**Table of computed gap between filled and empty levels and change in volume per atom for point defects in crystals that contain bismuth**

For 7 point defects in crystals that contain bismuth, the table reports the gap between filled and empty levels and change in volume per atom. All entries come from r2SCAN+D4 calculations that we run in the unnamed plane-wave code.

\begin{tabular}{lrrrr}
\hline
crystal & crystal structure & defect & gap between filled and empty levels (eV) & change in volume (\%) \\
\hline
BaAgBi & P6\_3/mmc & K-doped, cell of 24 atoms & 0.000 & 0.096 \\
Sr2Ca2BiSbO & I4mm & P-doped, cell of 35 atoms & 1.175 & -1.910 \\
Bi2Te2S & R-3m & Mg-doped, cell of 35 atoms & 0.000 & -2.236 \\
BiSeO & I4/mmm & S-doped, cell of 30 atoms & 0.702 & -0.825 \\
Bi2SeO2 & I4/mmm & 10\% In & 1.138 & -1.181 \\
Bi2S2O & Cmme & I-doped, cell of 30 atoms & 0.000 & 3.950 \\
Mg2BiAsO6 & Cmcm & S-doped, cell of 40 atoms & 3.308 & 3.389 \\
\hline
\end{tabular}

We find no clear trend linking the gap between filled and empty levels to the change in volume per atom across these crystals.